# Calculated density and volume per atom of crystals that contain oxygen

VASP calculations with PBE gave the density and volume per atom of the 10 crystals that contain oxygen tabulated below. Mean atomic masses follow from the formulas, not from the calculations.

```
crystal           density (g/cm³)  mean atomic mass (u)  volume per atom (Å³)
Ca2Ta3O (P4mm)                9.6                   107                  18.4
La2NbO3 (R-3m)                7.3                    70                  15.9
Cd2SnO3 (P4mm)                7.2                    65                  15.2
Zn2O (R-3m)                   6.0                    49                  13.5
Zn3In4O (P4/mmm)              5.9                    84                  23.5
GeSn2O2 (P6mm)                5.8                    68                  19.5
Al3BiO3 (R3m)                 5.3                    48                  15.1
ZnBe2O3 (Cc)                  4.3                    22                   8.5
CdO3 (ReO3 type)              3.7                    40                  18.2
MgO (I4mm)                    3.5                    20                   9.6
```

The highest density belongs to Ca2Ta3O (9.6 g/cm³), the lowest density to MgO (3.5 g/cm³). As a rule, the density is higher where the mean atomic mass is higher. Zn3In4O is an exception: its mean atomic mass is higher than that of Cd2SnO3 (84 u against 65 u), yet its density is lower (5.9 g/cm³ against 7.2 g/cm³). The lower density of Zn3In4O follows from its volume per atom, 23.5 Å³ against 15.2 Å³ for Cd2SnO3, which outweighs its heavier atoms. The same reversal holds for GeSn2O2 relative to Zn2O: a higher mean atomic mass (68 u against 49 u) together with a lower density (5.8 g/cm³ against 6.0 g/cm³).